# Computed c-axis phonon-limited resistivity at 300 K and density of states near the Fermi level for crystals that contain aluminium

Let me start with what is in the table: 9 crystals that contain aluminium and their c-axis phonon-limited resistivity at 300 K and density of states near the Fermi level, each value from an unnamed-code calculation with r2SCAN.

| crystal | c-axis phonon-limited resistivity at 300 K (μΩ cm) | DOS within 0.2 eV of the Fermi level (states/eV per atom) |
|---|---|---|
| TiAlAg2 (P4mm) | 18.9 | 0.6 |
| AlRu5 (P-62m) | 67.8 | 1.2 |
| TiAl2W5 (P-4m2) | 54.1 | 0.4 |
| NbAl3Ni2 (P4/mmm) | 13.0 | 0.4 |
| Ti2Al2Cu2PdPt (P-4m2) | 86.1 | 0.4 |
| AlGaIr2 (P4/mmm) | 9.2 | 0.3 |
| Al2PtRu (P4/mmm) | 3.7 | 0.1 |
| Al4CuIr5 (P4/mmm) | 14.8 | 0.2 |
| TiTaAl2 (I4/mmm) | 17.3 | 0.5 |

- Nothing in the table has a density of states near the Fermi level above that of AlRu5, 1.2 states/eV per atom, or below that of Al2PtRu, 0.1 states/eV per atom.
- There's a trend here: go to a higher c-axis phonon-limited resistivity at 300 K and the density of states near the Fermi level tends to be higher too.
- Take Ti2Al2Cu2PdPt and TiAlAg2, though. The c-axis phonon-limited resistivity at 300 K of Ti2Al2Cu2PdPt is higher, 86.1 μΩ cm to 18.9 μΩ cm, but its density of states near the Fermi level, at 0.4 states/eV per atom, is lower than the 0.6 states/eV per atom of TiAlAg2.